The table holds 10 crystals that contain oxygen. It lists their band gap on the k-point mesh and maximum atomic spin moment. VASP 6.6.1 was used to compute these with r2SCAN. The structures used here come from a relaxation with PBE+U. Gaps under 0.1 eV are given as zero. Unlike the other values, the mean atomic mass is not computed. It comes from the formula alone.

```
crystal      structure  gap on the k-point mesh (eV)  max. spin moment of an atom (μB)  mean atomic mass (u)
Na2CrGeO5     P2_12_12                           0.5                               2.0                  27.8
Nb2Mn3O8          C2/c                           2.5                               4.5                  36.8
NiSnP2O8        Pmc2_1                           2.2                               1.7                  30.6
V2In3O9           P2_1                           1.1                               1.0                  42.2
GaNi2SbO6           R3                           1.2                               1.6                  40.5
CrHgO3          P4/mbm                           0.0                               2.4                  60.1
Cr2Tl3SbO6        C2/m                           0.0                               2.9                  77.9
RbKFeO2     P2_12_12_1                           1.4                               3.5                  42.5
LuCoGe2O7         Cmme                           0.7                               1.9                  44.7
VCoAg2O4          P2/c                           0.2                               2.6                  48.7
```

Among the crystals here, 3 contain chromium. For these, the band gap on the k-point mesh averages 0.2 eV. For all others it averages 1.3 eV. Crystals with a larger band gap on the k-point mesh mostly have a lower mean atomic mass. This is a tendency, not a strict rule. An exception: RbKFeO2 has a band gap on the k-point mesh of 1.4 eV, above the 0.5 eV of Na2CrGeO5. Its mean atomic mass, 42.5 u, is higher than the 27.8 u of Na2CrGeO5.